# Density and volume per atom of crystals that contain selenium

The table collects PBE+D3(BJ) results from VASP for the density and volume per atom of 6 crystals that contain selenium. The mean atomic mass follows from the formula alone and is not a result of the calculations.

```
crystal       structure  density (g/cm³)  mean atomic mass (u)  volume per atom (Å³)
Ga4Te3Se3            Cm            6.082                    90                  24.5
Ga2In2TeSeS2         P3            4.971                    80                  26.7
Nb2Re2Se5S3        P3m1            7.485                    87                  19.4
Hf3Te2SeS3         C2/m            7.332                   107                  24.3
Re4Se3S5             Pm            8.634                    95                  18.3
ScAuSe2            P3m1            6.796                   100                  24.4
```

With 26.7 Å³, Ga2In2TeSeS2 tops the table in volume per atom, and Re4Se3S5 comes last with 18.3 Å³. Each crystal ranks in density exactly opposite to its rank in volume per atom. The mean volume per atom is 25.2 Å³ among the 3 crystals that contain tellurium and 20.7 Å³ among the others.